### Crystals that contain tellurium and their volume per atom, minimum direct gap, effective hole mass and effective electron mass

The following table gives the volume per atom, minimum direct gap, effective hole mass and effective electron mass for 11 crystals that contain tellurium. Every entry is the result of an MS2 calculation performed with GPAW.

\begin{tabular}{lrrrrr}
\hline
crystal & structure & volume per atom (Å³) & minimum direct gap (eV) & hole mass (mₑ) & electron mass (mₑ) \\
\hline
BeTe & zinc blende & 22.226 & 4.103 & 0.303 & 0.357 \\
PbTe & rock salt & 33.299 & 0.649 & 0.089 & 0.129 \\
Na2Te & antifluorite & 31.843 & 2.686 & 0.737 & 0.246 \\
Zn4TeSeS2 & Cm & 22.303 & 1.280 & 0.344 & 0.156 \\
ZnTe & zinc blende & 27.871 & 1.608 & 0.212 & 0.104 \\
LiInTe2 & P-4m2 & 32.567 & 1.271 & 0.361 & 0.157 \\
Cd4TeSeS2 & Cm & 28.134 & 0.782 & 0.302 & 0.112 \\
Mg3Te2Se & P3m1 & 31.115 & 2.540 & 0.521 & 0.232 \\
Li2Te & antifluorite & 22.652 & 3.872 & 0.497 & 0.355 \\
CdTe & zinc blende & 34.187 & 1.022 & 0.190 & 0.082 \\
AlGaAg2Te4 & I-4 & 29.833 & 1.037 & 0.228 & 0.104 \\
\hline
\end{tabular}

- Of the crystals in the table, BeTe has the largest minimum direct gap, 4.103 eV, and PbTe the smallest, 0.649 eV.
- A larger minimum direct gap goes, in most cases, with a larger effective electron mass.
- A counterexample: ZnTe (minimum direct gap 1.608 eV, effective electron mass 0.104 mₑ) and PbTe (minimum direct gap 0.649 eV, effective electron mass 0.129 mₑ). The minimum direct gap of ZnTe is larger, yet its effective electron mass is smaller.